# Effective electron masses across crystals of four elements

For 15 crystals of four elements, I give the effective electron masses below. These are calculated values, obtained with PBE+U as implemented in GPAW 26.7.0. I used structures that had already been relaxed with PBEsol. I took the mean atomic mass from the formula, not from the calculations. Caveat: calculations of this kind say nothing about whether all of these crystals can be made, and some have only been described on paper.

| crystal | structure | electron mass (mₑ) | mean atomic mass (u) |
|---|---|---|---|
| GaInCu2O4 | P-3m1 | 0.40 | 47 |
| Mg3ZnSi2O8 | Pmc2_1 | 0.39 | 23 |
| Li2TaSbO6 | R-3 | 0.64 | 41 |
| VZn2AsO7 | C2/m | 2.81 | 34 |
| AlGaCu2O4 | P-3m1 | 0.49 | 36 |
| LiTa2AgO6 | R3 | 0.88 | 57 |
| Li2TaAsO6 | R-3 | 0.68 | 37 |
| CsLiNiF6 | F-43m | 3.26 | 35 |
| ScAlBi2O6 | R3 | 0.55 | 59 |
| KNa2TlF6 | Fm-3m | 0.65 | 40 |
| NaTa2AgO6 | R3 | 0.47 | 59 |
| CsNaNiF6 | F-43m | 3.36 | 37 |
| CsKNiF6 | F-43m | 3.62 | 38 |
| ScGaCu2O4 | P-3m1 | 0.45 | 38 |
| Ta2CuAgO6 | R32 | 0.64 | 63 |

The effective electron mass is largest for CsKNiF6 and smallest for Mg3ZnSi2O8, at 3.62 mₑ and 0.39 mₑ respectively. Sorting by effective electron mass does not bring the mean atomic mass into any recognisable order. I note that KNa2TlF6 and Ta2CuAgO6 are close in effective electron mass, 0.65 mₑ versus 0.64 mₑ, yet far apart in mean atomic mass, 40 u versus 63 u.